### Bulk moduli for crystals that contain sulfur

This table holds calculated bulk moduli for 13 crystals that contain sulfur. The calculations used Stillinger-Weber as implemented in LAMMPS. Mean atomic mass: from the formula, not computed.

| crystal | structure | mean atomic mass (u) | bulk modulus (GPa) |
|---|---|---|---|
| Cd6TeSe3S2 | Cm | 92 | 54 |
| Zn3Cd2Se2S3 | Cm | 68 | 70 |
| Cd4Te3S | P-43m | 108 | 46 |
| Zn5CdTe2S4 | Cm | 69 | 81 |
| Zn8Cd2TeSeS8 | Pm | 61 | 86 |
| Zn5CdSe3S3 | P3m1 | 64 | 74 |
| Cd3HgSeS3 | Pm | 89 | 61 |
| Zn5CdTeSeS4 | Cm | 65 | 80 |
| HgS | zinc blende | 116 | 69 |
| Cd5HgSe3S3 | Cm | 91 | 58 |
| Zn3Hg3Te5S | P3m1 | 122 | 48 |
| ZnS | P6_3mc | 49 | 80 |
| Zn4Cd4TeSeS6 | Fmm2 | 69 | 69 |

Zn8Cd2TeSeS8 has the highest bulk modulus in the table (86 GPa), and Cd4Te3S has the lowest bulk modulus (46 GPa). Where the bulk modulus is higher, the mean atomic mass is usually lower. Zn5CdTe2S4 has a higher bulk modulus than Zn5CdSe3S3 (81 GPa against 74 GPa). Its mean atomic mass is nevertheless higher: 69 u against 64 u. The same holds for HgS against Cd5HgSe3S3: bulk modulus 69 GPa against 58 GPa, hence higher for HgS, while the mean atomic mass of HgS (116 u) is higher than the 91 u of Cd5HgSe3S3.

Caveat: makeability is not tested here, and some of these crystals exist only on paper.